## The mean nearest-neighbour distance, layer spacing and energy above the bulk of sheets that contain gallium

Here we compare 8 sheets that contain gallium. For each, the table gives the mean nearest-neighbour distance, layer spacing and energy above the bulk. These were calculated with MACE-MPA-0+D3(BJ), using MACE 0.3.16.

```
crystal,form,mean nearest-neighbour distance (Å),layer spacing (Å),energy above the bulk (J/m²)
Ga4SeS3,2 layers,2.3646,7.9897,0.32
Ga2SeS,4 layers,2.4066,8.0009,0.37
GaSe,2 layers,2.4575,8.0628,0.34
Ga3Te2Se,2 layers,2.5190,7.1557,0.33
GaS,2 layers,2.3447,7.9190,0.32
GaInS2,4 layers,2.4495,8.0011,0.37
GaTe,2 layers,2.5532,7.2585,0.34
GaIn2Se2S,2 layers,2.5440,8.3453,0.28
```

For these crystals, the layer spacing and the mean nearest-neighbour distance appear unrelated.